## Basal-plane phonon-limited resistivity at 300 K, electron mean free path at 300 K, density of states near the Fermi level and basal-plane product of resistivity and mean free path, computed for crystals that contain strontium

Listed are 7 crystals that contain strontium. For each, basal-plane phonon-limited resistivity at 300 K, electron mean free path at 300 K, density of states near the Fermi level and basal-plane product of resistivity and mean free path were calculated with r2SCAN, using the unnamed plane-wave code.

\begin{tabular}{lrrrrr}
\hline
crystal & structure & basal-plane phonon-limited resistivity at 300 K (μΩ cm) & electron mean free path at 300 K (nm) & DOS within 0.2 eV of the Fermi level (states/eV per atom) & basal-plane product of resistivity and mean free path (×10⁻¹⁶ Ω m²) \\
\hline
SrGa3Pt & I4mm & 16.74 & 7.6 & 0.4 & 11.2 \\
SrNiGe3 & I4mm & 18.21 & 8.2 & 0.3 & 14.3 \\
SrMg2AlIn & I4mm & 18.21 & 9.5 & 0.5 & 15.4 \\
SrZnCuGe2 & I-4m2 & 13.66 & 13.6 & 0.2 & 17.9 \\
SrAg2Ge2 & I4/mmm & 15.97 & 12.7 & 0.3 & 18.5 \\
Sr2NiCuSb2 & P-6m2 & 17.25 & 10.3 & 0.5 & 19.5 \\
SrGa2Pt3 & P6/mmm & 34.19 & 14.7 & 0.2 & 37.9 \\
\hline
\end{tabular}

The largest value of basal-plane product of resistivity and mean free path belongs to SrGa2Pt3 (37.9 ×10⁻¹⁶ Ω m²), the smallest to SrGa3Pt (11.2 ×10⁻¹⁶ Ω m²). In most cases, the larger the basal-plane product of resistivity and mean free path, the longer the electron mean free path at 300 K. Sr2NiCuSb2 and SrZnCuGe2 do not follow this tendency. The basal-plane product of resistivity and mean free path of Sr2NiCuSb2 is larger (19.5 ×10⁻¹⁶ Ω m² vs. 17.9 ×10⁻¹⁶ Ω m²), yet its electron mean free path at 300 K is shorter than that of SrZnCuGe2 (10.3 nm vs. 13.6 nm).